### The mean nearest-neighbour distance, minimum direct gap and surface energy of films that contain bismuth

Here are 17 films that contain bismuth, each with its mean nearest-neighbour distance, minimum direct gap and surface energy. None of these numbers is measured. They come from PBEsol calculations that I ran in GPAW 26.7.0.

| crystal | crystal structure | film | mean nearest-neighbour distance (Å) | minimum direct gap (eV) | surface energy (J/m²) |
|---|---|---|---|---|---|
| CdBiS2Cl(001) | Pnma | 18.8 Å | 2.57 | 0.95 | 0.47 |
| NbSi2BiO8(100) | I-4m2 | 3.4 Å | 1.72 | 1.19 | 0.73 |
| ZnBi(001) | Pbca | 4.1 Å | 2.59 | 0.85 | 0.34 |
| NaBiS2(11-20) | R-3m | 12.0 Å | 2.66 | 1.59 | 0.50 |
| AlInBiP(11-20) | R3m | 4.3 Å | 2.46 | 1.62 | 0.43 |
| Bi4PClO4(010) | C2/m | 3.8 Å | 2.24 | 1.06 | 0.47 |
| NbVBi2O8(100) | I-4m2 | 11.1 Å | 1.86 | 2.53 | 0.34 |
| CaMg2Bi2(0001) | P-3m1 | 15.2 Å | 2.94 | 0.66 | 0.55 |
| Al2BiAs(11-20) | R3m | 4.2 Å | 2.49 | 1.65 | 0.45 |
| Bi2SeO2(101) | I4/mmm | 7.4 Å | 2.31 | 1.78 | 0.47 |
| BaLiBi(11-20) | P-6m2 | 9.7 Å | 2.95 | 0.16 | 0.63 |
| Bi2SO2(100) | I4/mmm | 3.8 Å | 2.25 | 1.66 | 0.40 |
| Li3Bi(0001) | P6_3/mmc | 4.2 Å | 2.67 | 0.93 | 0.40 |
| BiVO4(001) | I4_1/a | 8.7 Å | 1.83 | 1.93 | 0.46 |
| Bi4Te3S3(010) | Cm | 4.2 Å | 2.66 | 1.43 | 0.29 |
| BaNaBi(10-10) | P-62m | 7.4 Å | 3.29 | 0.32 | 0.56 |
| Bi3SbTe3S3(010) | Cm | 4.2 Å | 2.60 | 1.66 | 0.24 |

The minimum direct gaps range from 0.16 eV for BaLiBi(11-20) up to 2.53 eV for NbVBi2O8(100). I see a general tendency for the minimum direct gap to be smaller when the mean nearest-neighbour distance is larger. It is a tendency, not a law. Bi3SbTe3S3(010) and Bi4PClO4(010) break the pattern. With 2.60 Å, Bi3SbTe3S3(010) has the larger mean nearest-neighbour distance (against 2.24 Å for Bi4PClO4(010)), while its minimum direct gap of 1.66 eV is larger than the 1.06 eV of Bi4PClO4(010).